This table collects r2SCAN results for the elastic constant C13 and lattice parameter a of 14 crystals of space group P3m1 that contain sulfur. I performed the calculations with GPAW.

```
crystal     C13 (GPa)  a (Å)
Pb4TeSeS2        26.3  5.117
Cd2HgTe2S        31.0  4.481
Zn2HgTe2S        33.0  4.249
Hg3TeSeS         34.0  4.415
Hg3TeS2          35.6  4.354
Cd3TeS2          36.2  4.304
Mg3HgSe2S2       36.7  4.163
Cd4TeSeS2        37.7  4.318
Zn3HgSe2S2       41.5  3.985
ZnHgSeS          41.8  4.065
ZnCdSeS          42.0  4.052
Zn2Cd2SeS3       43.5  3.995
Zn3HgSeS3        43.9  3.907
ZnCdHgS3         46.4  4.038
```

As a rule, though not without exceptions, the crystals with a larger lattice parameter a are those whose elastic constant C13 is lower. An exception: Hg3TeS2 has a larger lattice parameter a than Zn2HgTe2S (4.354 Å against 4.249 Å), yet its elastic constant C13 of 35.6 GPa is higher than the 33.0 GPa of Zn2HgTe2S. At the upper end of the elastic constant C13 values lies ZnCdHgS3 with 46.4 GPa. At the lower end lies Pb4TeSeS2 with 26.3 GPa.